**Exercise: density of states near the Fermi level and maximum atomic spin moment across sheets that contain vanadium**

In this exercise we work with 14 sheets that contain vanadium, whose density of states near the Fermi level and maximum atomic spin moment were computed at the LDA level in VASP. These values were computed on structures relaxed beforehand with PBE+D3(BJ).

| crystal | form | DOS within 0.2 eV of the Fermi level (states/eV per atom) | max. spin moment of an atom (μB) |
|---|---|---|---|
| VCl3 | 2 layers | 0.978 | 1.8 |
| VS2 | 4 layers | 0.896 | 0.4 |
| VTe2 | turned 180°, Te over a deeper Te | 0.877 | 0.0 |
| V4Te6SeS | single layer | 0.860 | 0.4 |
| VPBr | single layer | 0.847 | 0.9 |
| VSeS | 4 layers | 0.777 | 0.6 |
| VSe2 | 3 layers | 0.764 | 0.0 |
| ZrVAs2Cl2 | 2 layers | 0.667 | 0.7 |
| TiVS4 | 2 layers | 0.597 | 0.0 |
| HfVS4 | single layer | 0.593 | 0.8 |
| ZrHfVSe6 | 2 layers | 0.575 | 1.6 |
| VSnSeS3 | 2 layers | 0.549 | 0.5 |
| VAlTe2Se2 | 2 layers | 0.530 | 0.6 |
| VSnS4 | 3 layers | 0.469 | 0.6 |

Similar density of states near the Fermi level does not guarantee similar maximum atomic spin moment, as TiVS4 (0.597 states/eV per atom, 0.0 μB) and HfVS4 (0.593 states/eV per atom, 0.8 μB) show. Within this table, density of states near the Fermi level and maximum atomic spin moment show no clear relation.